Below are 7 crystals that contain oxygen. For each, the table gives mean nearest-neighbour distance, effective hole mass and formation energy, calculated with WC in SIESTA.

```
crystal     structure  mean nearest-neighbour distance (Å)  hole mass (mₑ)  formation energy (eV/atom)
SiPb2O4        I4/mmm                               2.0459            0.85                       −1.78
Ca2Zn2SO3        Pmm2                               2.2081            0.48                       −1.90
NbCuO3           R-3c                               1.9827            2.40                       −2.07
LiNb2AgO6          R3                               1.9757            2.22                       −2.32
Zr2HfPb3O9         Pm                               2.1183            0.55                       −2.65
Ba2ZrSnO6      P4/mmm                               2.2466            1.37                       −2.95
ScTaO4           Cmmm                               1.9941            2.02                       −3.39
```

Of all the crystals here, NbCuO3 has the largest effective hole mass. Its value is 2.40 mₑ. The smallest effective hole mass is that of Ca2Zn2SO3, 0.48 mₑ. Crystals with a larger mean nearest-neighbour distance mostly have a smaller effective hole mass. The trend is not strict. Not every crystal fits. Ba2ZrSnO6 has a larger mean nearest-neighbour distance than Zr2HfPb3O9 (2.2466 Å against 2.1183 Å), but a larger effective hole mass (1.37 mₑ against 0.55 mₑ). These results say nothing about whether the crystals can all be made. Some are known only on paper.